The values in this table come from PET-OMat-S+D3(BJ) calculations in UPET and cover the minimum optical phonon frequency and mean nearest-neighbour distance of 10 crystals of three elements.

| crystal | structure | min. optical phonon at Γ (cm⁻¹) | mean nearest-neighbour distance (Å) |
|---|---|---|---|
| CaCdI4 | C2/m | 36.50 | 3.04 |
| InAlSb2 | P-4m2 | 40.81 | 2.72 |
| ZrNiSn | half-Heusler | 202.73 | 2.63 |
| GaIn5As6 | Cm | 37.12 | 2.57 |
| As4P3I3 | Cm | 40.17 | 2.56 |
| ScNbSi2 | Pmn2_1 | 148.07 | 2.52 |
| GaInS2 | P-3m1 | 21.97 | 2.45 |
| Al5As2P3 | I-4m2 | 77.44 | 2.39 |
| Cu2GeCl6 | R-3 | 57.71 | 2.23 |
| PSeS | C2/m | −214.22 | 2.21 |

Sorting by minimum optical phonon frequency leaves the mean nearest-neighbour distance without a recognizable pattern.

The table lists negative phonon frequencies where they occur. A negative value stands for an imaginary frequency, and an imaginary frequency means the structure is not stable in this form.